## A table of volume per atom, band gap and formation energy for crystals that contain cadmium

We worked through 13 crystals that contain cadmium in VASP, computing the volume per atom, band gap and formation energy of each with PBE+D4, and the results went into the table below.

```
crystal     structure  volume per atom (Å³)  band gap (eV)  formation energy (eV/atom)
CaCdBr4          P2/m                  30.5           2.99                       −1.70
CaCdI4           P2/m                  37.3           2.27                       −1.44
Cd2BrCl3         P3m1                  26.1           2.86                       −1.17
CdS       zinc blende                  25.1           1.12                       −0.69
CdS         rock salt                  20.0           0.25                       −0.64
ZnCdSe2         P-4m2                  25.6           0.80                       −0.60
ZnCdSe2           R3m                  25.6           0.68                       −0.59
ZnCdSe2          P3m1                  25.6           0.70                       −0.59
Cd3SeS2            C2                  22.0           0.59                       −0.58
CdSe      zinc blende                  28.7           0.57                       −0.55
CdHgS2           P3m1                  25.6           0.25                       −0.44
CdS           WC type                  20.7           0.00                       −0.43
CdHgTeS          P3m1                  30.2           0.00                       −0.26
```

- When we split the table, the 6 crystals that contain sulfur averaged a band gap of 0.37 eV and the rest one of 1.55 eV.
- Crystals whose band gap was larger usually had a formation energy that was lower, with some exceptions.
- One exception was ZnCdSe2 (R3m) against CdS (rock salt). ZnCdSe2 (R3m) had the larger band gap (0.68 eV against 0.25 eV), yet its formation energy was higher, −0.59 eV/atom against −0.64 eV/atom.